We consider 10 crystals that contain sulfur. Their formation energy, elastic constant C12, elastic constant C33 and density were computed in the unnamed plane-wave code at the r2SCAN level and are listed below.

| crystal | structure | formation energy (eV/atom) | C12 (GPa) | C33 (GPa) | density (g/cm³) |
|---|---|---|---|---|---|
| Ca2CdHgS4 | P3m1 | −1.316 | 43.01 | 70 | 3.8 |
| Be2CdHgS4 | P3m1 | −0.725 | 46.61 | 182 | 4.8 |
| LiAgS | I4/mmm | −0.772 | 48.41 | 52 | 3.6 |
| NiS | NiAs type | −0.369 | 150.06 | 220 | 5.7 |
| La3TeS2 | I4/mmm | −2.157 | 76.60 | 177 | 5.9 |
| ZnCd5SeS5 | P31m | −0.832 | 50.45 | 100 | 4.8 |
| Hg4SeS3 | P3m1 | −0.229 | 49.23 | 88 | 7.5 |
| InPS4 | I-4 | −0.521 | 5.16 | 35 | 3.0 |
| Mg3TeS2 | P3m1 | −1.401 | 36.08 | 89 | 2.8 |
| Hg6Se5S | R3 | −0.245 | 44.19 | 81 | 7.8 |

The elastic constant C12 reaches its maximum for NiS and its minimum for InPS4. The two values are 150.06 GPa and 5.16 GPa. The elastic constant C12 and the elastic constant C33 tend to rise together. Where the elastic constant C12 is higher, the elastic constant C33 is mostly higher too. LiAgS is an exception. Its elastic constant C12 is higher than that of Mg3TeS2 (48.41 GPa against 36.08 GPa). Yet its elastic constant C33, 52 GPa, is lower than that of Mg3TeS2, 89 GPa.

These calculations cannot tell us whether every crystal listed can be made. Some are known only on paper.